# Density of states near the Fermi level and maximum shift of a host atom of boron vacancies in crystals that contain boron

Using VASP 6.6.1 at the r2SCAN level, we obtain the density of states near the Fermi level and maximum shift of a host atom for 11 boron vacancies in crystals that contain boron. The table below summarizes them.

\begin{tabular}{lrrrr}
\hline
crystal & crystal structure & defect & DOS within 0.4 eV of the Fermi level (states/eV per atom) & max. shift of a host atom (Å) \\
\hline
B13C2 & R-3m & B vacancy (next to 2 C), cell of 29 atoms & 0.131 & 0.13 \\
YB6 & Pm-3m & B vacancy, cell of 27 atoms & 0.139 & 0.11 \\
YB4 & P4/mbm & B vacancy (site 1 of 3), cell of 39 atoms & 0.164 & 0.26 \\
ThB6 & Pm-3m & B vacancy, cell of 27 atoms & 0.170 & 0.07 \\
RuB2 & Pmmn & B vacancy, cell of 23 atoms & 0.198 & 0.08 \\
AlMoB & Cmcm & B vacancy, cell of 29 atoms & 0.218 & 0.10 \\
CaRh2B2 & Fddd & B vacancy, cell of 29 atoms & 0.233 & 0.09 \\
ReB2 & P6\_3/mmc & B vacancy, cell of 53 atoms & 0.258 & 0.04 \\
WB2 & P6\_3/mmc & B vacancy (site 2 of 3), cell of 47 atoms & 0.267 & 0.05 \\
MoB2 & P6/mmm & B vacancy, cell of 23 atoms & 0.435 & 0.10 \\
W2B & I4/mcm & B vacancy, cell of 23 atoms & 0.495 & 0.06 \\
\hline
\end{tabular}

As a rule, though not without exception, the crystals with the larger maximum shift of a host atom show the lower density of states near the Fermi level. Compare the B vacancy in MoB2 with the B vacancy in ThB6. The maximum shift of a host atom of the B vacancy in MoB2 is larger (0.10 Å against 0.07 Å), while its density of states near the Fermi level is higher (0.435 states/eV per atom against 0.170 states/eV per atom). The maximum shift of a host atom spans a range from 0.04 Å for the B vacancy in ReB2 to 0.26 Å for the B vacancy in YB4.